The formation energy and density of states near the Fermi level of crystals of three elements

The following table gives calculated values for 11 crystals of three elements: the formation energy and density of states near the Fermi level, obtained with r2SCAN in the unnamed code.

| crystal | structure | formation energy (eV/atom) | DOS within 0.2 eV of the Fermi level (states/eV per atom) |
|---|---|---|---|
| CuPt2Mo2 | I4mm | -0.1796 | 0.5 |
| Zn4TeSe3 | Pm-3m | -0.4142 | 0.3 |
| Al5Ni2Cu3 | Cm | -0.3889 | 0.3 |
| ZnGeO2 | P4/nmm | -1.1017 | 0.1 |
| NbSiAs | P4/nmm | -0.6507 | 0.2 |
| TaRhW2 | P4/mmm | 0.0392 | 0.9 |
| La2ZnSi | Amm2 | -0.5816 | 0.8 |
| Sc2GaP3 | P-6m2 | -0.9569 | 0.2 |
| PtRhMo2 | Pmm2 | -0.2906 | 0.5 |
| Ni3Cu3Sb2 | P-4m2 | 0.0236 | 0.5 |
| Ta3WMo2 | Amm2 | -0.0930 | 0.7 |

The density of states near the Fermi level mostly follows the formation energy: crystals with a higher formation energy generally show a higher density of states near the Fermi level. An exception can be seen in CuPt2Mo2 and La2ZnSi. With a formation energy of -0.1796 eV/atom against -0.5816 eV/atom, CuPt2Mo2 has the higher formation energy, and still its density of states near the Fermi level is lower: 0.5 states/eV per atom against 0.8 states/eV per atom for La2ZnSi. The density of states near the Fermi level ranges from 0.1 states/eV per atom for ZnGeO2 to 0.9 states/eV per atom for TaRhW2.